# Crystals that contain hydrogen: calculated band gap and volume per atom

Using SIESTA 5.4.2 with LDA, band gap and volume per atom were calculated for 6 crystals that contain hydrogen. The table gives the results.

\begin{tabular}{lrr}
\hline
crystal & band gap (eV) & volume per atom (Å³) \\
\hline
NaZnHCl2 (Pmmm) & 2.11 & 16.119 \\
NaZnHBr2 (Pmmm) & 1.43 & 18.689 \\
NaZnHI2 (Pmmm) & 0.30 & 23.126 \\
BaAlCuH6 (F-43m) & 0.00 & 11.183 \\
HfTi3H8 (I4/mmm) & 0.00 & 7.244 \\
BaAlAuH6 (F-43m) & 0.00 & 12.365 \\
\hline
\end{tabular}

Going down the group, with one element exchanged at each step, the band gap falls every time: NaZnHCl2 2.11 eV, NaZnHBr2 1.43 eV, NaZnHI2 0.30 eV. A larger band gap tends to come with a larger volume per atom in this set. Compare NaZnHCl2 with NaZnHI2. The band gap of NaZnHCl2 is 2.11 eV, that of NaZnHI2 0.30 eV, and yet the volume per atom of NaZnHCl2 (16.119 Å³) is smaller than that of NaZnHI2 (23.126 Å³). The 3 crystals that contain zinc have a mean band gap of 1.28 eV. The others average 0.00 eV.

Usually LDA underestimates volumes a little, so the densities are a little high. These calculations say nothing about whether every crystal here can be made. Several may exist only on paper.